Here are the calculated formation energy and volume per atom of 21 crystals that contain phosphorus. Method: SevenNet-l3i5+D3(BJ), run in SevenNet. The mean atomic mass was not computed. It is taken from each formula.

| crystal | structure | formation energy (eV/atom) | volume per atom (Å³) | mean atomic mass (u) |
|---|---|---|---|---|
| LiBeP | P4/nmm | -0.63 | 12.404 | 15.6 |
| P2O5 | Fdd2 | -1.98 | 12.579 | 20.3 |
| AlBPN | R3m | -0.79 | 11.139 | 20.7 |
| Al2SbPO8 | P222 | -1.93 | 14.839 | 27.9 |
| GaBPN | R3m | -0.44 | 11.705 | 31.4 |
| PCl3 | P6_3 | -0.79 | 30.131 | 34.3 |
| TaNbP2O10 | P4mm | -2.51 | 12.208 | 35.4 |
| TaPO5 | P4/nmm | -2.59 | 12.038 | 41.7 |
| Al4GaAs2P3 | P1 | -0.50 | 21.121 | 42.0 |
| Zn2PCl | P3m1 | -0.44 | 22.529 | 49.3 |
| ZnGeP2 | I-42d | -0.19 | 19.738 | 50.0 |
| GaP | wurtzite | -0.39 | 20.205 | 50.3 |
| AlGa10InAs2P10 | P1 | -0.23 | 21.294 | 54.1 |
| Ga5AsP4 | R3m | -0.38 | 20.598 | 54.7 |
| ScPdP | half-Heusler | -0.98 | 18.267 | 60.8 |
| Zn2GePbP4 | I-4 | -0.06 | 21.788 | 66.8 |
| PBr3 | P6_3 | -0.58 | 33.697 | 67.7 |
| Ga5SbAs2P2 | Imm2 | -0.28 | 22.710 | 68.2 |
| InCuP2Se6 | P-31c | -0.20 | 22.426 | 71.4 |
| Ga4InAs4P | Cm | -0.30 | 23.278 | 72.4 |
| ZnPbP2 | I-42d | 0.08 | 23.977 | 83.6 |

Crystals with a higher mean atomic mass mostly have a larger volume per atom as well. The trend fails for ScPdP and PCl3. ScPdP has the higher mean atomic mass of the two, 60.8 u against 34.3 u. Still, its volume per atom is smaller, at 18.267 Å³ against 30.131 Å³.